Listed here are 9 point defects in crystals that contain aluminium together with their maximum shift of a host atom, outward shift of the neighbours, defect formation energy and density of states near the Fermi level, each calculated with PBEsol in GPAW 26.7.0.

```
crystal	crystal structure	defect	max. shift of a host atom (Å)	mean outward shift of neighbours (Å)	defect formation energy (eV)	DOS within 0.4 eV of the Fermi level (states/eV per atom)
La3Al11	Immm	Al vacancy (10-fold site), cell of 27 atoms	0.217	-0.06	1.1	0.4
TiAl4Mo	Amm2	Ti vacancy, −1% biaxial strain in the (010) plane, cell of 35 atoms	0.196	-0.03	1.8	0.6
Al7Ga	Cmmm	Al vacancy (next to 11 Al and 1 Ga), cell of 31 atoms	0.092	-0.05	0.8	0.4
MgAlB4	Immm	Mg vacancy, cell of 23 atoms	0.071	-0.02	2.2	0.2
TiAl3	I4/mmm	Al vacancy (site 2 of 2), cell of 35 atoms	0.070	-0.03	2.7	0.5
YAlSi	Cmcm	Si vacancy, cell of 35 atoms	0.069	-0.02	1.7	0.3
AlCuAg	P3m1	Ag-on-Cu antisite, cell of 27 atoms	0.053	0.04	0.0	0.3
AlCo	CsCl type	Al vacancy, cell of 31 atoms	0.039	-0.01	3.4	0.4
ZrAl2Ga	I4/mmm	Al-on-Zr antisite, cell of 36 atoms	0.036	0.00	2.9	0.3
```

In most cases, a crystal with a larger outward shift of the neighbours has a smaller maximum shift of a host atom. Comparing the Ti vacancy in TiAl4Mo with the Al vacancy in Al7Ga gives a counterexample. The outward shift of the neighbours is larger for the Ti vacancy in TiAl4Mo (-0.03 Å against -0.05 Å), while the maximum shift of a host atom is larger (0.196 Å against 0.092 Å). The Al vacancy in La3Al11 shows the largest maximum shift of a host atom, 0.217 Å, whereas the Al-on-Zr antisite in ZrAl2Ga shows the smallest, 0.036 Å. The defect energies are for neutral defects, with atoms exchanged against the pure elements.